Formation energy and mean nearest-neighbour distance of crystals of space group Pm-3m

This table gives formation energy and mean nearest-neighbour distance for 12 crystals of space group Pm-3m. The values are not measured. They were calculated with r2SCAN, using the unnamed plane-wave code. The column with the mean atomic mass was not calculated. It is obtained from the formula of each crystal.

```
crystal,formation energy (eV/atom),mean atomic mass (u),mean nearest-neighbour distance (Å)
Al4SbAs3,-0.13,56.81,2.698
Sn3PbTe4,-0.32,134.22,3.207
Er3InN,-1.21,126.12,2.582
HfV3N4,-1.27,48.42,2.119
Sc3InN,-1.29,52.74,2.412
Ti4C3N,-1.31,30.19,2.151
Zr4C3N,-1.33,51.87,2.340
Ba3InO,-1.40,108.56,2.980
Sr3InO,-1.46,78.74,2.817
Ca3InO,-1.57,50.21,2.633
Hf3VN4,-1.77,80.31,2.237
Lu4Se3S,-1.84,121.11,2.774
```

Sn3PbTe4 has the largest mean nearest-neighbour distance, 3.207 Å. HfV3N4 has the smallest, 2.119 Å. When the crystals are compared by mean nearest-neighbour distance, those with a larger mean nearest-neighbour distance mostly also have a higher mean atomic mass. Compare Sr3InO and Er3InN. Sr3InO has the larger mean nearest-neighbour distance, 2.817 Å against 2.582 Å. Its mean atomic mass, however, is lower: 78.74 u against 126.12 u. Although Sr3InO and Lu4Se3S are almost equal in mean nearest-neighbour distance (2.817 Å, 2.774 Å), they differ clearly in mean atomic mass (78.74 u, 121.11 u). The series Ca3InO 2.633 Å, Sr3InO 2.817 Å, Ba3InO 2.980 Å differs in one element only, which moves down a group of the periodic table. Along the series the mean nearest-neighbour distance increases at every step.